# Maximum atomic spin moment, degree of spin polarisation near the Fermi level and density of states near the Fermi level across crystals that contain iron

The rows hold 7 crystals that contain iron. Their maximum atomic spin moment, degree of spin polarisation near the Fermi level and density of states near the Fermi level are calculated values, obtained with PBE in Quantum ESPRESSO. The geometries come from an earlier relaxation with PBEsol. The mean atomic masses need no calculation. The formulas fix them.

| crystal | structure | mean atomic mass (u) | max. spin moment of an atom (μB) | degree of spin polarisation (%) | DOS within 0.2 eV of the Fermi level (states/eV per atom) |
|---|---|---|---|---|---|
| FeF2 | P4_2/mnm | 31.3 | 3.43 | 100.0 | 0.470 |
| Mn2FeAuO6 | R3 | 45.9 | 3.42 | 99.9 | 0.324 |
| BiFeO3 | P4mm | 62.6 | 3.40 | 16.6 | 0.170 |
| Fe4Ni | Fmmm | 56.4 | 2.43 | 4.0 | 1.043 |
| Fe2CoNi2 | I4mm | 57.6 | 2.36 | 8.4 | 1.431 |
| BiFeO3 | cubic perovskite | 62.6 | 2.29 | 61.2 | 0.520 |
| AlFe3Ge | Pm-3m | 53.4 | 2.01 | 65.3 | 1.086 |

Density of states near the Fermi level and maximum atomic spin moment run in opposite directions, as a rule. A higher density of states near the Fermi level mostly comes with a smaller maximum atomic spin moment. One exception is FeF2. Its density of states near the Fermi level is higher than that of BiFeO3 (P4mm), 0.470 states/eV per atom against 0.170 states/eV per atom. Yet its maximum atomic spin moment is larger, 3.43 μB against 3.40 μB. The largest maximum atomic spin moment belongs to FeF2 (3.43 μB), and the smallest maximum atomic spin moment to AlFe3Ge (2.01 μB).